Table of band gaps for crystals that contain scandium

For 10 crystals that contain scandium, the band gaps were calculated with PBE using CP2K 2026.2. The results are given in the table below. The geometries used here were taken from earlier relaxations with PBEsol. The mean atomic mass column was determined from the composition alone and did not depend on the calculations.

<table>
<tr><th>crystal</th><th>band gap (eV)</th><th>mean atomic mass (u)</th></tr>
<tr><td>ScRu (CsCl type)</td><td>0.000</td><td>73</td></tr>
<tr><td>ScZr4AlN2 (P-6m2)</td><td>0.000</td><td>58</td></tr>
<tr><td>ScIn3N4 (P3m1)</td><td>0.655</td><td>56</td></tr>
<tr><td>YScB4 (Immm)</td><td>0.000</td><td>30</td></tr>
<tr><td>Sc3Al2InN6 (C2/m)</td><td>1.249</td><td>32</td></tr>
<tr><td>YScFe4 (F-43m)</td><td>0.000</td><td>60</td></tr>
<tr><td>ScAuO2 (R-3m)</td><td>1.786</td><td>68</td></tr>
<tr><td>Sc2Ni2SnTe (R3m)</td><td>0.229</td><td>76</td></tr>
<tr><td>ScH2 (fluorite)</td><td>0.000</td><td>16</td></tr>
<tr><td>LaScNb2O8 (I-4)</td><td>3.451</td><td>41</td></tr>
</table>

A comparison of the band gap with the mean atomic mass revealed no systematic connection for these crystals. Calculations with PBE generally underestimate band gaps relative to measurement.